We computed the maximum atomic spin moment and maximum gap near the Fermi level of 7 point defects in crystals that contain oxygen with r2SCAN+rVV10 in VASP. The values are listed below. We did not relax the structures again. They had already been relaxed with HSE06.

| crystal | crystal structure | defect | max. spin moment of an atom (μB) | max. gap near the Fermi level (eV) |
|---|---|---|---|---|
| SnO2 | Pbcn | 25% Mn | 2.81 | 1.9 |
| MgO | rock salt | 6.25% Nb | 2.10 | 4.0 |
| BaMoO4 | I4_1/a | Ti-doped, cell of 24 atoms | 0.66 | 3.3 |
| MgO2 | Pa-3 | Bi-doped, cell of 48 atoms | 0.41 | 1.7 |
| KPH2O4 | Fdd2 | Ge-doped, cell of 32 atoms | 0.41 | 4.4 |
| SiO2 | P6_322 | H-doped, cell of 36 atoms | 0.21 | 3.6 |
| HfO2 | Pca2_1 | 12.5% H | 0.20 | 2.9 |

Of all entries, Ge-doped KPH2O4 shows the largest maximum gap near the Fermi level, at 4.4 eV, while Bi-doped MgO2 shows the smallest maximum gap near the Fermi level, at 1.7 eV. We find no clear connection between the maximum atomic spin moment and the maximum gap near the Fermi level for these crystals.